# Crystals that contain iodine and their formation energy and minimum direct gap

Calculations with PBE in VASP 6.6.1 provide the formation energy and minimum direct gap of 10 crystals that contain iodine, which are given in the table below. The mean atomic mass follows from the formula and is therefore not a calculated result.

| crystal | structure | formation energy (eV/atom) | mean atomic mass (u) | minimum direct gap (eV) |
|---|---|---|---|---|
| Cs2GeSnI6 | P4/m | -1.006 | 121.86 | 0.505 |
| GePbI4 | C2/m | -0.422 | 131.24 | 1.426 |
| CsI3 | Pnma | -0.989 | 128.40 | 1.966 |
| Cs2ScInI6 | Fm-3m | -1.348 | 118.70 | 1.958 |
| Mn2BiI | P-6m2 | 0.199 | 111.44 | 0.471 |
| Ag3SI | R32 | -0.119 | 96.51 | 0.869 |
| Li4AgI5 | I4/mmm | -1.090 | 77.01 | 2.697 |
| Sr2SI2 | Ibam | -1.860 | 92.22 | 3.167 |
| Ag3SI | Pm-3m | -0.080 | 96.51 | 1.113 |
| Cs2Au2IBr5 | Fmm2 | -0.973 | 118.62 | 0.717 |

Of the crystals listed, Sr2SI2 has the largest minimum direct gap, 3.167 eV, and Mn2BiI the smallest, 0.471 eV. In general, a larger minimum direct gap goes together with a lower formation energy. An exception is GePbI4. Its minimum direct gap of 1.426 eV exceeds the 0.505 eV of Cs2GeSnI6, but its formation energy, -0.422 eV/atom, is higher than that of Cs2GeSnI6, -1.006 eV/atom.